The table below lists the net spin moments per atom of 11 crystals that contain platinum, as calculated with PBE in CP2K 2026.2. The structures used here were relaxed beforehand with LDA. It should be stated that the mean atomic mass follows from the formula alone and is not a calculated quantity.

```
crystal	structure	mean atomic mass (u)	net moment per atom (μB)
Fe3CoNiPt	P3m1	80.0	1.74
Fe3Ni4Pt	I4/mmm	74.7	1.40
Ni2Pt	I4/mmm	104.2	0.55
Fe5Ni2Pt3	P2/m	98.2	1.63
Fe7Pt	Im-3m	73.2	2.34
Fe2Co2Pt	I4mm	84.9	1.83
Fe2Pd9Pt	P4/mmm	105.4	0.00
Fe3Ni3Pt2	P4mm	91.7	1.38
FePd3Pt4	P-4m2	144.4	0.00
Fe3Co4Pt	I4/mmm	74.8	1.91
MnFeNiPt	P4mm	91.1	0.00
```

A larger net spin moment per atom is, for the most part, accompanied by a lower mean atomic mass. Fe2Co2Pt and Fe3Ni4Pt form an exception: the larger net spin moment per atom belongs to Fe2Co2Pt (1.83 μB, compared with 1.40 μB), whereas its mean atomic mass (84.9 u) is higher than that of Fe3Ni4Pt (74.7 u). Another exception concerns Ni2Pt and MnFeNiPt. With a net spin moment per atom of 0.55 μB, Ni2Pt exceeds MnFeNiPt (0.00 μB) in this respect, but its mean atomic mass (104.2 u) is higher than that of MnFeNiPt (91.1 u). The 3 crystals that contain cobalt have a mean net spin moment per atom of 1.83 μB, compared with 0.91 μB for the others.